The table below lists the effective electron mass, band gap, density and formation energy of 8 crystals of three elements. All values were calculated with revPBE in SIESTA 5.4.2.

| crystal | structure | electron mass (mₑ) | band gap (eV) | density (g/cm³) | formation energy (eV/atom) |
|---|---|---|---|---|---|
| TiRuO3 | R3c | 1.5 | 0.5 | 6.18 | -1.9079 |
| GaInO3 | R32 | 0.1 | 1.2 | 6.42 | -1.4801 |
| Mg6TeS5 | P3m1 | 0.3 | 1.4 | 2.33 | -1.3066 |
| ZnSiO3 | C2/m | 0.3 | 2.7 | 4.69 | -1.8981 |
| ScTaO4 | Cmc2_1 | 2.2 | 3.4 | 6.05 | -3.0852 |
| MgSiO3 | C2/m | 0.4 | 4.0 | 3.45 | -2.3953 |
| Zr2HfO6 | C2 | 0.6 | 4.8 | 3.30 | -3.1626 |
| CsKF2 | R-3m | 0.5 | 5.8 | 3.53 | -2.8649 |

In the effective electron mass column, the top value is found for ScTaO4 and the bottom value for GaInO3, 2.2 mₑ and 0.1 mₑ respectively. The formation energy and the effective electron mass move mostly in opposite directions: a higher formation energy usually goes with a smaller effective electron mass.

TiRuO3 and CsKF2 go against this tendency: TiRuO3 has the higher formation energy (-1.9079 eV/atom against -2.8649 eV/atom), yet its effective electron mass is larger, 1.5 mₑ against 0.5 mₑ. Close agreement in formation energy between TiRuO3 and ZnSiO3, at -1.9079 eV/atom and -1.8981 eV/atom, is not matched in effective electron mass, which comes to 1.5 mₑ and 0.3 mₑ respectively.